Density, volume per atom and band gap in crystals that contain sulfur

Calculated with PBEsol+D3(BJ) in GPAW: density, volume per atom and band gap of 11 crystals that contain sulfur. The formula alone gives the mean atomic mass. It is not an output of the calculations. Compared with measurement, PBEsol+D3(BJ) usually gives smaller band gaps.

| crystal | structure | mean atomic mass (u) | density (g/cm³) | volume per atom (Å³) | band gap (eV) |
|---|---|---|---|---|---|
| Li2S | Pnma | 15.31 | 1.89 | 13.4 | 3.64 |
| SrS | rock salt | 59.84 | 3.86 | 25.7 | 2.24 |
| GaS | P6_3/mmc | 50.89 | 4.10 | 20.6 | 1.27 |
| ZnCuS2 | P-4m2 | 48.26 | 4.56 | 17.6 | 0.00 |
| Zn3SeS2 | P6_3mc | 56.54 | 4.77 | 19.7 | 1.67 |
| AgGaS2 | I-42d | 60.43 | 4.86 | 20.6 | 0.92 |
| SeS | P4/mmm | 55.52 | 4.99 | 18.5 | 0.00 |
| Zn2SeS | R3m | 60.45 | 4.99 | 20.1 | 1.54 |
| MgPbS2 | R-3m | 73.91 | 5.92 | 20.7 | 0.54 |
| LaS | rock salt | 85.48 | 5.99 | 23.7 | 0.00 |
| CdHgSeS | Pmm2 | 106.01 | 6.77 | 26.0 | 0.00 |

Density and band gap tend to move in opposite directions. A higher density usually comes with a smaller band gap. Zn2SeS and ZnCuS2 go against this. Zn2SeS has the higher density (4.99 g/cm³ against 4.56 g/cm³), yet its band gap is larger: 1.54 eV against 0.00 eV.